The table below lists the longitudinal speed of sound and bulk modulus of 18 crystals that contain hafnium, calculated with PBEsol in the unnamed code.

| crystal | longitudinal speed of sound (km/s) | bulk modulus (GPa) |
|---|---|---|
| HfCu2Se3 (C2/m) | 3.492 | 56.2 |
| HfZn3 (Fm-3m) | 3.938 | 112.3 |
| Hf4PdPt3Ge4 (P-43m) | 4.440 | 159.8 |
| Hf2RuC (P6_3/mmc) | 4.993 | 202.4 |
| Hf6Ta2Si2GeC (C2) | 5.010 | 172.2 |
| MgHfF6 (R-3) | 5.019 | 56.4 |
| HfTaSi (Fmmm) | 5.230 | 185.2 |
| HfGeS4 (I4_1/a) | 5.303 | 102.4 |
| HfAlC2 (P-6m2) | 5.882 | 167.6 |
| Hf3TiN4 (Cmmm) | 6.480 | 279.8 |
| Hf2TiTaN4 (I-4m2) | 6.524 | 303.1 |
| HfNbVN3 (I4mm) | 6.732 | 294.5 |
| ZrHfCo4Si4 (Cmmm) | 6.769 | 203.2 |
| HfTiSi4 (F222) | 6.835 | 148.0 |
| HfMo3N4 (P-6m2) | 6.985 | 336.4 |
| Hf2SiGeO8 (Cmm2) | 7.145 | 229.2 |
| HfTiNbN3 (I4mm) | 7.268 | 285.9 |
| HfSiGeSnO8 (Cmm2) | 7.497 | 231.8 |

HfSiGeSnO8 tops the table for longitudinal speed of sound with 7.497 km/s, while HfCu2Se3 comes last with 3.492 km/s. Sorting the table by bulk modulus shows the longitudinal speed of sound generally increasing as well, with some exceptions. Hf2RuC and HfTiSi4 go against this tendency. Hf2RuC has the higher bulk modulus (202.4 GPa against 148.0 GPa), yet its longitudinal speed of sound is lower (4.993 km/s against 6.835 km/s). The mean longitudinal speed of sound is 6.798 km/s among the 5 crystals that contain nitrogen and 5.504 km/s among the rest. Although the bulk modulus of Hf2RuC (202.4 GPa) is close to that of ZrHfCo4Si4 (203.2 GPa), their longitudinal speed of sound differs markedly: 4.993 km/s against 6.769 km/s.